Lattice parameter a and maximum atomic spin moment for a set of crystals of space group P-31c that contain oxygen

The table below lists the lattice parameter a and maximum atomic spin moment of 11 crystals of space group P-31c that contain oxygen. All values were calculated with PBE+U in VASP 6.6.1.

```
crystal	a (Å)	max. spin moment of an atom (μB)
K2Co2B2O7	5.143	3.01
Tl2Co2B2O7	5.028	2.65
LaCrTeO6	5.240	2.92
LaMnSbO6	5.193	3.10
Na2Co2B2O7	5.005	3.02
VTl5HgO6	6.158	0.00
Na5MnSbO6	5.878	4.62
K2V2B2O7	5.206	1.86
YCrSeO6	5.039	2.89
YCrTeO6	5.187	2.92
MgVAg5O6	5.611	0.00
```

The maximum atomic spin moment does not follow the lattice parameter a in any obvious way here. The largest lattice parameter a in the table belongs to VTl5HgO6, with 6.158 Å, and the smallest lattice parameter a to Na2Co2B2O7, with 5.005 Å. For the 3 crystals that contain vanadium, the mean lattice parameter a comes to 5.658 Å. The other crystals give a mean of 5.214 Å.